Using VASP 6.6.1 with rSCAN, the band gaps were calculated for 6 crystals of space group I-42m that contain sulfur, and the results are collected below. All calculations start from geometries previously relaxed with r2SCAN. The mean atomic mass requires no calculation beyond the formula and is given for reference.

```
crystal    mean atomic mass (u)  band gap (eV)
HfZnCu2S4                    62          1.480
Cu2ZnSnS4                    55          0.345
AlGaIn2S4                    57          0.160
ZnCu2PbS4                    66          0.000
Cu2HgPbS4                    83          0.000
Cu2HgSnS4                    72          0.000
```

The 3 crystals that contain zinc have a mean band gap of 0.608 eV, compared with 0.053 eV for the rest. In general, the mean atomic mass is lower where the band gap is larger, although the trend is not strict. The tendency does not hold for HfZnCu2S4 compared with Cu2ZnSnS4. Although the band gap of HfZnCu2S4 is larger, 1.480 eV as opposed to 0.345 eV, its mean atomic mass of 62 u is higher than the 55 u of Cu2ZnSnS4.